Maximum shift of a host atom, outward shift of the neighbours and defect formation energy for a set of selenium vacancies

The table below lists the maximum shift of a host atom, outward shift of the neighbours and defect formation energy of 14 selenium vacancies, as calculated with r2SCAN in the unnamed plane-wave code.

```
crystal       crystal structure                                                                  defect  max. shift of a host atom (Å)  mean outward shift of neighbours (Å)  defect formation energy (eV)
ThGeSe                   I4/mmm                                            Se vacancy, cell of 29 atoms                          0.062                                  0.02                         4.454
ZnCd3HgSe5                   Cm                              Se vacancy (site 6 of 6), cell of 39 atoms                          0.936                                 −0.41                         1.867
Cd3Hg2Se2S3                 R3m                             Se vacancy (next to 4 Cd), cell of 39 atoms                          0.755                                 −0.30                         2.950
Ge2Sn4Te3Se3                 Pm                              Se vacancy (site 1 of 3), cell of 23 atoms                          1.562                                 −0.24                         2.353
Cd6Se5S                      R3                              Se vacancy (site 2 of 3), cell of 23 atoms                          0.753                                 −0.32                         3.127
MgZn6Te2Se5                 R3m                              Se vacancy (site 1 of 5), cell of 41 atoms                          0.898                                 −0.03                         3.940
SrSe                  rock salt                                            Se vacancy, cell of 31 atoms                          0.013                                 −0.01                         5.203
GaCuSeS                      Cc  Se vacancy, +0.75% biaxial strain in the (001) plane, cell of 31 atoms                          0.622                                  0.04                         2.682
VSeO4                    P2_1/c                                            Se vacancy, cell of 47 atoms                          0.320                                  0.13                         0.884
Mg2Cd2Te3Se                Pmmm                                            Se vacancy, cell of 31 atoms                          0.327                                  0.27                         2.670
CaSeO4                   I4_1/a                                            Se vacancy, cell of 23 atoms                          1.250                                 −0.33                         6.580
Bi2Se                     P-3m1                              Se vacancy (6-fold site), cell of 35 atoms                          0.165                                  0.12                         0.587
ZnCdTeSe                     Cm                    Se vacancy (next to 3 Cd and 1 Zn), cell of 23 atoms                          0.928                                 −0.21                         2.925
Li2In2SeS3                   C2                                            Se vacancy, cell of 47 atoms                          0.564                                 −0.10                         2.306
```

A tendency can be seen for the outward shift of the neighbours to be smaller in those crystals whose maximum shift of a host atom is larger. The tendency does not hold for the Se vacancy in Mg2Cd2Te3Se and the Se vacancy in SrSe. With a maximum shift of a host atom of 0.327 Å, the Se vacancy in Mg2Cd2Te3Se exceeds the Se vacancy in SrSe (0.013 Å) in this respect, but its outward shift of the neighbours of 0.27 Å is larger than that of the Se vacancy in SrSe, which is −0.01 Å. Another case of this kind concerns the Se vacancy in ZnCdTeSe and the Se vacancy in Cd6Se5S. The maximum shift of a host atom of the Se vacancy in ZnCdTeSe is larger, at 0.928 Å as opposed to 0.753 Å, while its outward shift of the neighbours is larger, with −0.21 Å for the Se vacancy in ZnCdTeSe and −0.32 Å for the Se vacancy in Cd6Se5S. With 0.27 Å, the Se vacancy in Mg2Cd2Te3Se shows the largest outward shift of the neighbours of the set, while the Se vacancy in ZnCd3HgSe5, with −0.41 Å, shows the smallest.